Here we list 12 films with (11-20) faces together with their minimum direct gap, ionisation energy and electron affinity. The values are results of HSE06@PBE calculations that we run in GPAW. The crystal structures used here are relaxed beforehand with PBE.

```
crystal,crystal structure,film,minimum direct gap (eV),ionisation energy (eV),electron affinity (eV)
BN(11-20),wurtzite,11.5 Å,5.776,7.584,2.130
MgZnO2(11-20),R3m,8.2 Å,3.690,6.990,3.410
CdS(11-20),wurtzite,4.2 Å,3.232,6.855,3.623
K2NaCl3(11-20),P-3m1,6.5 Å,5.366,6.804,1.437
Mg3ZnO4(11-20),P3m1,4.9 Å,3.902,6.753,2.854
MgZnSeS(11-20),P3m1,12.1 Å,3.296,6.732,3.436
CsKBr2(11-20),R-3m,7.4 Å,4.622,6.109,1.487
InP(11-20),wurtzite,4.2 Å,2.686,6.014,3.328
Al2AsP(11-20),R3m,9.9 Å,2.002,5.899,4.344
ZnCd2Te3(11-20),P3m1,9.1 Å,2.122,5.759,3.637
NaSbSeS(11-20),R3m,4.1 Å,2.750,5.191,2.652
KBiS2(11-20),R-3m,8.3 Å,2.747,4.977,2.255
```

Of all crystals in the table, Al2AsP(11-20) has the largest electron affinity (4.344 eV) and K2NaCl3(11-20) the smallest (1.437 eV). In most cases, a larger electron affinity goes together with a smaller minimum direct gap. Compare MgZnO2(11-20) with KBiS2(11-20): MgZnO2(11-20) has the larger electron affinity, 3.410 eV against 2.255 eV, while its minimum direct gap of 3.690 eV is larger than the 2.747 eV of KBiS2(11-20). The 3 crystals that contain potassium have a mean electron affinity of 1.726 eV, the others one of 3.268 eV.